## Crystals of three elements, effective electron mass and band gap

The effective electron mass and band gap in this table come from rSCAN calculations in VASP and cover 6 crystals of three elements. Structure relaxation was done earlier with HSE06, and I kept those structures here. The mean atomic mass needs no calculation and follows directly from each formula.

```
crystal   structure  electron mass (mₑ)  band gap (eV)  mean atomic mass (u)
Ge4Te3Se         Cm               0.143           0.43                    94
ZnSnP2        I-42d               0.096           1.25                    62
VTlF8          Amm2               0.588           2.11                    41
InSbF6          R-3               0.820           3.75                    44
InAsF6          R-3               0.767           4.22                    38
InPF6           R-3               0.752           5.23                    32
```

The largest effective electron mass in the table belongs to InSbF6 (0.820 mₑ), the smallest to ZnSnP2 (0.096 mₑ). On the whole, effective electron mass rises with band gap in this table, with some exceptions. InPF6 does not fit the trend. Compared with InSbF6, its band gap is larger (5.23 eV against 3.75 eV), while its effective electron mass is smaller (0.752 mₑ against 0.820 mₑ). For the crystals that contain indium, 3 in all, the effective electron mass averages 0.780 mₑ. For the remaining ones it averages 0.276 mₑ. In the series InPF6 0.752 mₑ, InAsF6 0.767 mₑ, InSbF6 0.820 mₑ, only one element changes, moving down its group, and the effective electron mass goes up every time.